## Mean nearest-neighbour distance and net spin moment per atom across films that contain oxygen

Here are 11 films that contain oxygen with their mean nearest-neighbour distance and net spin moment per atom. These values come from PBE calculations run in the unnamed plane-wave code.

| crystal | crystal structure | film | mean nearest-neighbour distance (Å) | net moment per atom (μB) |
|---|---|---|---|---|
| Na5La3Dy2O10(110) | – | 8 Å, Dy at the surface | 2.2535 | 0.5 |
| Na2CoSnO4(010) | C2/m | 7.9 Å | 2.0651 | 0.4 |
| LaErO3(11-20) | P3m1 | 3.8 Å | 2.1709 | 0.6 |
| MnMoO4(001) | P2/c | 9.9 Å | 1.8395 | 0.8 |
| Fe2TeO6(001) | P4_2/mnm | 9.0 Å | 1.8855 | 0.9 |
| TiVO4(010) | Pmn2_1 | 7.4 Å | 1.8240 | 0.2 |
| La2CoRuO6(010) | P2_1/c | 8.6 Å | 2.0590 | 0.5 |
| Cu3SO2(101) | – | 8 Å, S at the surface | 1.9639 | 0.0 |
| Ni2O3(0001) | R-3c | 6.6 Å | 1.8571 | 0.4 |
| MgCuO3(0001) | R-3 | 18.2 Å | 1.9426 | 0.2 |
| Ba2MnO3(001) | C2/c | 19.0 Å | 2.2097 | 0.8 |

If you sort by net spin moment per atom, Fe2TeO6(001) comes out on top with 0.9 μB and Cu3SO2(101) at the bottom with 0.0 μB. Sorting by mean nearest-neighbour distance doesn't put the net spin moment per atom values in any recognisable order for this table. Although MnMoO4(001) and TiVO4(010) nearly match in mean nearest-neighbour distance (1.8395 Å, 1.8240 Å), their net spin moment per atom values of 0.8 μB and 0.2 μB are clearly apart.